Density and density of states near the Fermi level of crystals with the zinc-blende structure

For 10 crystals with the zinc-blende structure, density and density of states near the Fermi level were calculated with revTPSS, using VASP. The results are collected below.

```
crystal,density (g/cm³),DOS within 0.2 eV of the Fermi level (states/eV per atom)
GePb,7.183,0.178
HfN,10.975,0.319
PtSi,9.564,0.398
PtGe,10.348,0.420
NdO,6.450,0.530
MoC,7.057,0.594
NbN,6.508,0.708
TaGe,8.649,0.777
CuSe,5.898,0.794
ZrTe,5.382,1.582
```

A higher density of states near the Fermi level tends to come with a lower density. Compare PtGe and GePb. With 0.420 states/eV per atom, the density of states near the Fermi level of PtGe is higher than the 0.178 states/eV per atom of GePb, yet its density, 10.348 g/cm³, is higher than 7.183 g/cm³.

TaGe and NdO also run against the trend. The density of states near the Fermi level of TaGe is higher (0.777 states/eV per atom against 0.530 states/eV per atom), but the density of TaGe, 8.649 g/cm³, is higher than the 6.450 g/cm³ found for NdO. No crystal in the table exceeds the density of HfN, 10.975 g/cm³, and none falls below that of ZrTe, 5.382 g/cm³.